Calculated with PBEsol in the unnamed plane-wave code: change in volume per atom and maximum atomic spin moment for 18 point defects in crystals that contain nickel.

| crystal | crystal structure | defect | change in volume (%) | max. spin moment of an atom (μB) |
|---|---|---|---|---|
| SrNi4O8 | R-3m | Pt-doped, cell of 26 atoms | 2.68 | 1.1 |
| Mn2Fe3Ni7 | Fmmm | 4.76% Ag | 2.08 | 2.8 |
| FeCo4Ni4 | I4/mmm | Pd-doped, cell of 27 atoms | 1.77 | 2.6 |
| Fe5Co2Ni2Pt | P4mm | 5% Au | 1.27 | 2.8 |
| MnFe2Co4Ni5 | Pmmm | 25% Cu | 1.04 | 2.7 |
| FeNi3 | Cu3Au type | Ga-doped, cell of 32 atoms | 0.92 | 2.9 |
| NiMoO4 | P2/c | Fe-doped, cell of 24 atoms | 0.92 | 3.6 |
| NiCu3Pt | R3m | 8.33% Mn | 0.81 | 3.5 |
| FeCo2NiB2 | Cm | Al-doped, cell of 36 atoms | 0.44 | 1.9 |
| MnFe2Ni6Pt3 | Pmm2 | 16.7% Li | 0.37 | 3.4 |
| FeNi | Fmmm | 12.5% Cu | 0.33 | 2.6 |
| AlNi3 | Cu3Au type | Cu-doped, cell of 32 atoms | 0.29 | 0.2 |
| Ni9Sn2Sb | P4/mmm | Fe-doped, cell of 48 atoms | 0.19 | 2.0 |
| BaNiO2 | Cmcm | 6.25% Al | 0.11 | 0.3 |
| MnFe3Ni12 | P4/mmm | 8.33% Co | −0.30 | 2.9 |
| BaNiO3 | P6_3mc | Co-doped, cell of 30 atoms | −0.31 | 0.6 |
| MnNi3O4 | P2/m | Al-doped, cell of 32 atoms | −0.76 | 3.8 |
| Ni5Pd2Pt | P4/mmm | 12.5% Fe | −0.81 | 2.9 |

In this set, maximum atomic spin moment does not follow change in volume per atom in any clear way. Of all entries, Pt-doped SrNi4O8 has the largest change in volume per atom, 2.68 %, and Ni5Pd2Pt with 12.5% Fe the smallest change in volume per atom, −0.81 %.